Calculated lattice parameter b, lattice parameter a and density of states near the Fermi level of crystals of space group Pm that contain silicon

For this exercise I calculated the lattice parameter b, lattice parameter a and density of states near the Fermi level of 16 crystals of space group Pm that contain silicon with r2SCAN, running GPAW 26.7.0, and collected the results in the table below. Only the mean atomic mass is not a calculated result here. The formula determines it.

```
crystal	b (Å)	a (Å)	DOS within 0.2 eV of the Fermi level (states/eV per atom)	mean atomic mass (u)
Si2Ge3Pb2C	3.9883	5.70	0.091	87.56
Ti2Co3PtSi2	3.9078	5.04	0.730	65.47
HfTiMo2Si4	3.8988	4.93	0.633	66.32
ZrHfSiGe	3.7871	5.33	0.291	92.61
HfTiNb2Si4	3.7196	5.08	0.456	65.56
ZrHfTaSi	3.6044	4.98	0.850	119.69
PdPt3Si3Ge	3.5958	5.66	0.233	106.07
Pt3IrSi4	3.5913	5.53	0.221	111.22
Pd3PtSi2Ge2	3.5678	5.68	0.232	89.47
CoPt3Si3Ge	3.5418	5.47	0.273	100.13
CoNiPt2Si4	3.4588	5.29	0.277	77.52
CoPd3Si3Ge	3.3882	5.55	0.271	66.88
CoNi3Si3Ge	3.3116	5.15	0.276	48.99
HfNiRu2Si4	3.0839	6.04	0.300	68.96
V3WSi2Ge2	3.0712	4.83	0.590	67.26
Ta3WSi2Ge2	3.0040	5.55	0.410	116.01
```

A higher density of states near the Fermi level tends to come with a smaller lattice parameter a here, although the pattern is not strict. There are exceptions, such as HfNiRu2Si4 and Pt3IrSi4: HfNiRu2Si4 has the higher density of states near the Fermi level (0.300 states/eV per atom against 0.221 states/eV per atom), yet its lattice parameter a is larger (6.04 Å against 5.53 Å). Ta3WSi2Ge2 and CoNi3Si3Ge do not follow the tendency either: Ta3WSi2Ge2 has the higher density of states near the Fermi level (0.410 states/eV per atom against 0.276 states/eV per atom), yet its lattice parameter a is larger (5.55 Å against 5.15 Å). Among the 3 crystals that contain titanium, the density of states near the Fermi level averages 0.606 states/eV per atom. The remaining crystals average 0.332 states/eV per atom. I expected a steady trend along CoNi3Si3Ge 0.276 states/eV per atom, CoPd3Si3Ge 0.271 states/eV per atom, CoPt3Si3Ge 0.273 states/eV per atom, a series in which just one element moves down a group, but the density of states near the Fermi level changes direction. These results do not show that every crystal here can be made, and a few exist only on paper.